Below are 9 crystals of three elements. For each one the effective hole mass, volume per atom and density were calculated with PBEsol+D3, using GPAW.

```
crystal	hole mass (mₑ)	volume per atom (Å³)	density (g/cm³)
GaB5P6 (P31m)	0.34	12.70	3.374
Ga3AlN4 (P3m1)	0.53	11.39	5.326
ZnGeN2 (R-3m)	0.61	9.33	7.384
AlGa2P3 (Cm)	0.30	20.30	3.536
Al4Se3S (P3m1)	0.42	23.30	3.357
Al2PBr (R3m)	0.35	25.03	2.734
CdGeO3 (R-3c)	1.91	10.32	7.496
CsNa2Sb (Heusler)	0.21	31.06	4.018
TeSO6 (R-3)	2.27	9.40	5.643
```

The effective hole mass ranges from 0.21 mₑ for CsNa2Sb to 2.27 mₑ for TeSO6. There is a trend. A larger volume per atom tends to go with a smaller effective hole mass. Compare Al4Se3S and GaB5P6. The volume per atom is larger for Al4Se3S, 23.30 Å³ against 12.70 Å³. Still, the effective hole mass of Al4Se3S is larger, 0.42 mₑ against 0.34 mₑ. ZnGeN2 and TeSO6 have nearly the same volume per atom, 9.33 Å³ and 9.40 Å³. Their effective hole mass differs clearly: 0.61 mₑ against 2.27 mₑ.